We ran AM05 calculations in ABINIT for 10 crystals of two elements. The table shows the resulting densities of states near the Fermi level. Structure relaxation was a separate step. It used another method, PBE. The mean atomic mass does not come from the calculations. You can get it from the formula alone.

| crystal | structure | DOS within 0.2 eV of the Fermi level (states/eV per atom) | mean atomic mass (u) |
|---|---|---|---|
| SiC | Pmma | 0.2 | 20.0 |
| CaN2 | I4/mmm | 0.5 | 22.7 |
| CrSi2 | fluorite | 0.8 | 36.1 |
| NaAs | P4/mmm | 0.4 | 49.0 |
| TcN | Pm-3m | 0.7 | 55.5 |
| HfC | rock salt | 0.1 | 95.3 |
| NaPb | P4/mmm | 0.5 | 115.1 |
| NaBi | P4/mmm | 0.4 | 116.0 |
| W2B | I4/mcm | 0.6 | 126.2 |
| W5Mo2 | I4/mmm | 0.5 | 158.7 |

CrSi2 has the highest density of states near the Fermi level in the table, with 0.8 states/eV per atom. HfC has the lowest density of states near the Fermi level, with 0.1 states/eV per atom. Density of states near the Fermi level and mean atomic mass seem unrelated in this set of crystals. Neither follows the other in a clear way.